## Results for point defects in crystals that contain magnesium: maximum atomic spin moment and maximum gap near the Fermi level

We report the maximum atomic spin moment and maximum gap near the Fermi level of 6 point defects in crystals that contain magnesium. All values were computed with LDA in SIESTA 5.4.2. All structures had been relaxed with r2SCAN before these calculations.

```json
[
  {"crystal": "MgSiO3", "crystal structure": "R3c", "defect": "Mg vacancy, cell of 39 atoms", "max. spin moment of an atom (μB)": 0.253, "max. gap near the Fermi level (eV)": 5.21},
  {"crystal": "MgCN2", "crystal structure": "P6_3/mmc", "defect": "Au-doped, cell of 72 atoms", "max. spin moment of an atom (μB)": 0.361, "max. gap near the Fermi level (eV)": 2.00},
  {"crystal": "MgZnO2", "crystal structure": "Pmc2_1", "defect": "Mg vacancy, cell of 31 atoms", "max. spin moment of an atom (μB)": 0.365, "max. gap near the Fermi level (eV)": 2.17},
  {"crystal": "Mg2InSbN4", "crystal structure": "Pmn2_1", "defect": "Na-doped, cell of 64 atoms", "max. spin moment of an atom (μB)": 0.451, "max. gap near the Fermi level (eV)": 0.99},
  {"crystal": "MgTe", "crystal structure": "wurtzite", "defect": "Sb-doped, cell of 36 atoms", "max. spin moment of an atom (μB)": 0.470, "max. gap near the Fermi level (eV)": 1.95},
  {"crystal": "Na2MgSe2", "crystal structure": "Ibam", "defect": "P-doped, cell of 30 atoms", "max. spin moment of an atom (μB)": 0.624, "max. gap near the Fermi level (eV)": 1.45}
]
```

The Mg vacancy in MgSiO3 has the largest maximum gap near the Fermi level in the table, at 5.21 eV. Na-doped Mg2InSbN4 has the smallest, at 0.99 eV. In most cases, the crystals with a larger maximum gap near the Fermi level have a smaller maximum atomic spin moment. An exception appears for the Mg vacancy in MgZnO2 and Au-doped MgCN2. Their maximum gaps near the Fermi level are 2.17 eV and 2.00 eV, so the maximum gap near the Fermi level of the Mg vacancy in MgZnO2 is larger. Their maximum atomic spin moments are 0.365 μB and 0.361 μB, so the maximum atomic spin moment of the Mg vacancy in MgZnO2 is larger.